Crystals that contain oxygen compared by Poisson's ratio, lattice thermal conductivity at 300 K and longitudinal speed of sound

We use the unnamed code to calculate, with r2SCAN, the Poisson's ratio, lattice thermal conductivity at 300 K and longitudinal speed of sound of 16 crystals that contain oxygen. The table collects the results.

```
crystal    structure  Poisson's ratio  lattice thermal conductivity at 300 K (W/(m K))  longitudinal speed of sound (km/s)
ZnCdO2          P3m1            0.403                                             5.85                                4.95
ScGaIn2O6      P-6m2            0.327                                            13.20                                6.80
GaInO3           R32            0.323                                             9.01                                6.69
ScInO3           R32            0.319                                            10.59                                7.10
ZrHfGe2O8        I-4            0.310                                            11.28                                7.14
MgIn2O4       spinel            0.308                                            25.12                                6.30
Ga2O3           R-3c            0.307                                            15.12                                7.60
AlInO3           R32            0.303                                             8.78                                7.55
GeSn3O8         C2/m            0.286                                            26.60                                7.26
V2O5            Pmmn            0.274                                             6.32                                5.76
HfO2          Pca2_1            0.274                                            11.27                                6.04
LiAlO2      P4_12_12            0.270                                            18.99                                8.12
NaTaO3           R3c            0.264                                             3.87                                5.96
GeO2            Pbcn            0.262                                            28.61                                8.52
Ba2TaAlO6      Fm-3m            0.254                                             8.68                                6.48
SiO2          P3_221            0.084                                             7.05                                6.05
```

Crystals with a higher lattice thermal conductivity at 300 K mostly have a higher longitudinal speed of sound as well. Compare MgIn2O4 and AlInO3. The lattice thermal conductivity at 300 K of MgIn2O4 is higher, 25.12 W/(m K) against 8.78 W/(m K), but its longitudinal speed of sound is lower: 6.30 km/s against 7.55 km/s. The lattice thermal conductivity at 300 K is highest for GeO2 and lowest for NaTaO3: 28.61 W/(m K) against 3.87 W/(m K). If we take the 3 crystals that contain germanium, their lattice thermal conductivity at 300 K averages 22.16 W/(m K). The rest average 11.07 W/(m K).